### Elastic constant C12, elastic constant C13 and volume per atom of crystals of three elements

I calculated the elastic constant C12, elastic constant C13 and volume per atom of 8 crystals of three elements with PBE+D3(BJ), using the unnamed plane-wave code, and collected the results in the following table.

```
crystal           C12 (GPa)  C13 (GPa)  volume per atom (Å³)
In2TeS (P3m1)          19.5         14                  30.6
MoSeS (R3m)            49.5         17                  18.3
Ca2BrCl3 (P3m1)        12.2          8                  28.6
GaInTe2 (R3m)          16.0         13                  32.3
Hf3Se2S4 (P-3m1)       22.0          9                  22.5
HfSnTe4 (P-3m1)        22.1         16                  30.2
MoTeS (P6_3mc)         39.0         16                  20.3
Ta2W2O11 (R-3m)        70.1         28                  15.8
```

At the top end, the volume per atom of GaInTe2 was 32.3 Å³. At the bottom end was Ta2W2O11, with a volume per atom of 15.8 Å³. I found that a larger volume per atom usually went together with a lower elastic constant C12. In2TeS and Ca2BrCl3 went against this. With 30.6 Å³, In2TeS had a larger volume per atom than Ca2BrCl3, which had 28.6 Å³. Even so, the elastic constant C12 of In2TeS, 19.5 GPa, was higher than that of Ca2BrCl3, 12.2 GPa. Splitting the table into the 4 crystals that contain tellurium and the rest gave a mean volume per atom of 28.4 Å³ for the first group and 21.3 Å³ for the second.